The table lists the bulk modulus and lattice parameter a of 16 crystals of space group Fm-3m that contain nitrogen, calculated with PET-OMat-S in UPET.

| crystal | bulk modulus (GPa) | a (Å) |
|---|---|---|
| Mn8N | 141.3 | 7.2603 |
| Fe8CN | 160.2 | 7.5227 |
| AlFe6SbN2 | 97.9 | 7.5744 |
| In2Co6CN | 192.9 | 7.6818 |
| AlFe6BiN2 | 89.4 | 7.7770 |
| Ti6AlTlN2 | 148.3 | 8.3490 |
| Cu6Br3N | 54.6 | 8.8754 |
| Sc6Al2CN | 101.1 | 8.9297 |
| Sc6Cr2CN | 102.7 | 8.9585 |
| ZrHf6TiN8 | 251.6 | 9.0233 |
| Y2Sc6CN | 71.2 | 9.3757 |
| Ca6SiGeN2 | 54.4 | 9.6279 |
| Ca6BiSbN2 | 54.5 | 9.7919 |
| Ca6SnBiN2 | 55.5 | 9.8158 |
| Ca6PbBiN2 | 52.6 | 9.8424 |
| La6In2CN | 58.6 | 10.3905 |

No crystal in the table exceeds the lattice parameter a of La6In2CN, 10.3905 Å, and none falls below that of Mn8N, 7.2603 Å. Crystals with larger lattice parameters a mostly have lower bulk moduli. Compare ZrHf6TiN8 and AlFe6SbN2. With 9.0233 Å, the lattice parameter a of ZrHf6TiN8 is larger than the 7.5744 Å of AlFe6SbN2, yet its bulk modulus, 251.6 GPa, is higher than 97.9 GPa. La6In2CN and Ca6SiGeN2 also run against the trend. The lattice parameter a of La6In2CN is larger (10.3905 Å against 9.6279 Å), but the bulk modulus of La6In2CN, 58.6 GPa, is higher than the 54.4 GPa found for Ca6SiGeN2. The lattice parameter a hardly separates Sc6Cr2CN (8.9585 Å) from ZrHf6TiN8 (9.0233 Å), while the bulk modulus does, with 102.7 GPa against 251.6 GPa. The mean lattice parameter a is 7.6247 Å among the 3 crystals that contain iron and 9.0709 Å among the others.